Computed substitution energy and change in volume per atom for a set of point defects in crystals that contain gallium

Each row of the table is one of 13 point defects in crystals that contain gallium, with its substitution energy and change in volume per atom as obtained from PET-OMat-S calculations in UPET 0.3.1.

| crystal | crystal structure | defect | substitution energy (eV) | change in volume (%) |
|---|---|---|---|---|
| GaInSb2 | P3m1 | Zn-doped, cell of 36 atoms | 0.1 | -1.58 |
| Mg14ZnGa | Amm2 | Ag-doped, cell of 32 atoms | -0.4 | -1.46 |
| Al3GaInAs5 | R3m | Zn-doped, cell of 40 atoms | 0.0 | -1.33 |
| HfGaNi | P-62m | Zn-doped, cell of 27 atoms | 0.5 | -0.15 |
| Ga6Sb5As | Cm | Al-doped, cell of 36 atoms | 0.0 | 0.04 |
| GaN | Cmc2_1 | Mg-doped, −1.2% biaxial strain in the (11-20) plane, cell of 32 atoms | 0.4 | 0.68 |
| GaIn2N3 | P3m1 | Pb-doped, cell of 36 atoms | 1.9 | 1.00 |
| Sc2GaIn3N6 | P4mm | Y-doped, cell of 48 atoms | 0.3 | 1.17 |
| ZnGa2S4 | I-4 | Cd-doped, cell of 35 atoms | 0.4 | 1.76 |
| Ga3InCu4O8 | P2/m | Hg-doped, cell of 32 atoms | 1.5 | 2.15 |
| AlGa2In2Sb5 | Imm2 | Pb-doped, cell of 30 atoms | 0.8 | 2.55 |
| Al5GaN6 | P31m | Pb-doped, cell of 36 atoms | 6.3 | 3.18 |
| SrAlGaTe4 | I222 | Cs-doped, cell of 28 atoms | 1.7 | 4.94 |

The change in volume per atom ranges from -1.58 % for Zn-doped GaInSb2 to 4.94 % for Cs-doped SrAlGaTe4. In this table, a higher substitution energy mostly goes along with a larger change in volume per atom. One exception is Zn-doped HfGaNi compared with Y-doped Sc2GaIn3N6: its substitution energy is higher, 0.5 eV against 0.3 eV, but its change in volume per atom of -0.15 % is smaller than the 1.17 % of Y-doped Sc2GaIn3N6. A further exception concerns Pb-doped GaIn2N3 and Pb-doped AlGa2In2Sb5. Pb-doped GaIn2N3 has the higher substitution energy of the two (1.9 eV against 0.8 eV), yet its change in volume per atom of 1.00 % is smaller than the 2.55 % of Pb-doped AlGa2In2Sb5.

Each defect is treated as neutral, and its energy is taken with the pure elements as the source and destination of the exchanged atoms.